## Table of density of states near the Fermi level and Drude plasma energy: crystals of space group P-3m1

Values: density of states near the Fermi level and Drude plasma energy of 19 crystals of space group P-3m1, obtained from r2SCAN calculations run in the unnamed plane-wave code.

| crystal | DOS within 0.2 eV of the Fermi level (states/eV per atom) | Drude plasma energy (eV) |
|---|---|---|
| PdPtSn2 | 0.394 | 7.24 |
| Hf2TiN3 | 0.333 | 7.20 |
| Pd3Si2 | 0.460 | 6.93 |
| AuRhSn2 | 0.415 | 6.89 |
| NiAgSn2 | 0.392 | 6.45 |
| TaMo2C2N | 0.457 | 5.95 |
| In3Pd2 | 0.268 | 5.79 |
| Al3CoNi2 | 0.644 | 5.67 |
| Zr2TaC2N | 0.260 | 5.66 |
| Al3Pt2 | 0.164 | 5.54 |
| Ti2TaC3 | 0.241 | 5.40 |
| Hf2TaC3 | 0.213 | 5.27 |
| HfTaC2 | 0.263 | 5.15 |
| Hf2TiC2N | 0.171 | 5.13 |
| Zr2RuN3 | 0.351 | 4.78 |
| TiAl | 0.706 | 4.52 |
| LiTiS2 | 0.535 | 3.73 |
| TiAgS2 | 0.650 | 3.51 |
| Sc3Sb2S | 0.331 | 3.23 |

Of all entries, PdPtSn2 has the highest Drude plasma energy, at 7.24 eV, while Sc3Sb2S has the lowest, at 3.23 eV. The density of states near the Fermi level does not follow the Drude plasma energy in any clear way here.